# Overview of the calculated density, mean nearest-neighbour distance and formation energy of crystals that contain carbon

Calculations with PBE in Quantum ESPRESSO 7.5 were carried out for 9 crystals that contain carbon. The resulting density, mean nearest-neighbour distance and formation energy are summarized in the table. The mean atomic mass listed in the table is obtained from the formula alone, not from the calculations.

| crystal | structure | density (g/cm³) | mean nearest-neighbour distance (Å) | mean atomic mass (u) | formation energy (eV/atom) |
|---|---|---|---|---|---|
| Li2MgC2O6 | R-3 | 2.451 | 1.49 | 14 | −1.971 |
| Zr2Al3C4 | P6_3/mmc | 4.754 | 2.12 | 35 | −0.533 |
| Nb2CN | Pmm2 | 7.831 | 2.24 | 53 | −0.713 |
| Ti2ZnCdSe2C2 | Pmm2 | 5.011 | 2.16 | 57 | −0.146 |
| HfTiCN | P3m1 | 9.425 | 2.21 | 63 | −1.141 |
| TiTaC2 | R-3m | 9.799 | 2.20 | 63 | −0.833 |
| Zr3HfCN3 | Amm2 | 8.563 | 2.29 | 63 | −1.584 |
| HfVMoC2 | R3m | 9.546 | 2.13 | 70 | −0.492 |
| TiWC | P3m1 | 10.691 | 2.12 | 81 | −0.500 |

The density is highest for TiWC (10.691 g/cm³) and lowest for Li2MgC2O6 (2.451 g/cm³). A broad positive relation between mean atomic mass and density is seen: the crystals with a higher mean atomic mass mostly show a higher density. Counter to the trend, Ti2ZnCdSe2C2 shows a density of 5.011 g/cm³, which is lower than the 7.831 g/cm³ found for Nb2CN, even though Ti2ZnCdSe2C2 has the higher mean atomic mass (57 u against 53 u). That Ti2ZnCdSe2C2 is less dense than Nb2CN despite its heavier atoms follows from the volume per atom: 18.87 Å³ for Ti2ZnCdSe2C2, compared with 11.23 Å³ for Nb2CN. For the remaining crystals the mean density is 6.756 g/cm³, whereas for the 3 crystals that contain hafnium it is 9.178 g/cm³.